The minimum direct gaps of 7 crystals that contain antimony were calculated with HSE06, using VASP, and are collected in the table. Geometries were taken from a prior relaxation with PBEsol. Mean atomic masses were determined from the formulas and are not computed results.

| crystal | structure | minimum direct gap (eV) | mean atomic mass (u) |
|---|---|---|---|
| Ca3SbPO8 | R3m | 5.1 | 31 |
| NaMgSb | P4/nmm | 1.7 | 56 |
| Na2Mg2SbAs | Pmma | 1.7 | 49 |
| Sc2Al2GaSb5 | Imm2 | 1.3 | 82 |
| Ga4SbAs3 | I-42m | 1.1 | 78 |
| LiSbTe2 | R-3m | 1.1 | 96 |
| Ga2InSbAs2 | I-4m2 | 0.5 | 88 |

Among the entries, the largest minimum direct gap belongs to Ca3SbPO8, at 5.1 eV, and the smallest to Ga2InSbAs2, at 0.5 eV. For the majority of entries, a higher mean atomic mass is accompanied by a smaller minimum direct gap.

The tendency does not hold for Sc2Al2GaSb5 relative to Ga4SbAs3: with 82 u against 78 u, Sc2Al2GaSb5 has the higher mean atomic mass, but its minimum direct gap of 1.3 eV is larger than that of Ga4SbAs3, 1.1 eV. A mean minimum direct gap of 1.0 eV is found for the 3 crystals that contain gallium, against 2.4 eV for the rest.

These calculations do not settle whether all the crystals considered can be made, and several exist only on paper.